A table of volume per atom, band gap and Young's modulus for crystals with the spinel structure

Using r2SCAN in VASP 6.6.1, we calculated the volume per atom, band gap and Young's modulus of 14 crystals with the spinel structure, and the results are listed below.

| crystal | volume per atom (Å³) | band gap (eV) | Young's modulus (GPa) |
|---|---|---|---|
| Y2CdSe4 | 28.855 | 1.084 | 53.2 |
| In2CdSe4 | 26.783 | 0.726 | 50.8 |
| HgAl2Se4 | 23.072 | 0.918 | 73.4 |
| Al2CdSe4 | 22.901 | 2.041 | 76.8 |
| Cr2CdSe4 | 22.557 | 0.784 | 74.2 |
| Cd2SnO4 | 13.988 | 0.759 | 112.7 |
| Zr2SiN4 | 11.817 | 0.000 | 358.1 |
| Hf2SiN4 | 11.456 | 0.000 | 401.9 |
| SiSn2N4 | 11.385 | 2.040 | 388.2 |
| Mg2SnO4 | 11.227 | 2.703 | 192.1 |
| MgGa2O4 | 10.399 | 4.054 | 225.2 |
| MgAl2O4 | 9.412 | 6.226 | 277.2 |
| Ge2SiN4 | 9.355 | 2.234 | 508.6 |
| Mg2SiO4 | 9.322 | 5.981 | 322.7 |

At the top end of the Young's modulus range sits Ge2SiN4 with 508.6 GPa, and at the bottom end sits In2CdSe4 with 50.8 GPa. On the whole, volume per atom and Young's modulus pull in opposite directions here: where the volume per atom is larger, the Young's modulus is usually lower. Exceptions exist. Take Hf2SiN4: its volume per atom, 11.456 Å³, is larger than that of MgAl2O4, 9.412 Å³. Yet its Young's modulus, 401.9 GPa, is higher than that of MgAl2O4, 277.2 GPa. A similar volume per atom does not guarantee a similar Young's modulus. For Ge2SiN4 the values are 9.355 Å³ and 508.6 GPa, for Mg2SiO4 they are 9.322 Å³ and 322.7 GPa. A mean Young's modulus of 395.9 GPa applies to the 5 crystals that contain silicon, against 126.2 GPa for all other entries.